Calculated band gap and electron affinity of 11 films that contain oxygen. Method PBEsol, program Quantum ESPRESSO. Crystal structures relaxed with PBE before these calculations.

| crystal | crystal structure | film | band gap (eV) | electron affinity (eV) |
|---|---|---|---|---|
| PbSb2O6(11-20) | P-31m | 10.8 Å | 2.3 | 4.95 |
| GeO2(001) | – | 7 Å, Ge at the surface | 0.5 | 6.65 |
| Li2O(111) | antifluorite | 21.4 Å | 3.0 | 0.99 |
| YAlO3(11-20) | R-3c | 10.6 Å | 4.0 | 2.54 |
| Si3GeO8(100) | Cmmm | 9.1 Å | 2.9 | 4.90 |
| TiSiO4(100) | Cmmm | 9.4 Å | 0.6 | 6.86 |
| YTaO4(100) | I-4m2 | 6.0 Å | 1.7 | 3.94 |
| HfO2(100) | P4_2/nmc | 10.8 Å | 3.9 | 2.00 |
| TiO2(100) | rutile | 13.9 Å | 2.2 | 5.42 |
| SiGeO4(010) | Cmmm | 15.5 Å | 2.0 | 5.70 |
| SiO2(100) | Pna2_1 | 5.1 Å | 5.5 | 2.93 |

- Where band gap is larger, electron affinity is mostly smaller.
- An exception is SiO2(100): its band gap is larger than that of Li2O(111) (5.5 eV against 3.0 eV), yet its electron affinity is larger (2.93 eV against 0.99 eV).
- SiO2(100) tops the table in band gap with 5.5 eV, and GeO2(001) comes last with 0.5 eV.